Calculated minimum direct gaps, crystals of space group P3m1 that contain nitrogen

For 14 crystals of space group P3m1 that contain nitrogen, the minimum direct gaps were calculated with PBEsol using FLEUR MaX-R8.1. The results are tabulated below. The calculations started from structures already relaxed with r2SCAN. The column for mean atomic mass came from the chemical formula alone, not from any calculation.

| crystal | minimum direct gap (eV) | mean atomic mass (u) |
|---|---|---|
| AlB2N3 | 4.162 | 15.10 |
| MgHfN2 | 3.156 | 57.70 |
| MgZrN2 | 2.918 | 35.89 |
| GaAlN2 | 2.849 | 31.18 |
| HfZnN2 | 2.407 | 67.97 |
| MgTiN2 | 1.791 | 25.05 |
| Sc2AlInN4 | 1.687 | 35.97 |
| ScInN2 | 1.385 | 46.95 |
| TiZnN2 | 1.352 | 35.32 |
| Y2AlInN4 | 1.106 | 46.96 |
| B2PN | 0.962 | 16.65 |
| InBN2 | 0.889 | 38.41 |
| ScIn3N4 | 0.552 | 55.68 |
| MgGeN2 | 0.249 | 31.24 |

- No clear tendency linked the minimum direct gap to the mean atomic mass among these crystals.
- MgZrN2 and TiZnN2 had nearly the same mean atomic mass (35.89 u and 35.32 u) but clearly different values of minimum direct gap (2.918 eV and 1.352 eV).
- The 5 crystals that contain indium had a mean minimum direct gap of 1.124 eV. The others had a mean of 2.205 eV.
- Down the group, step by step, the minimum direct gap went up without exception: MgTiN2 1.791 eV, MgZrN2 2.918 eV, MgHfN2 3.156 eV.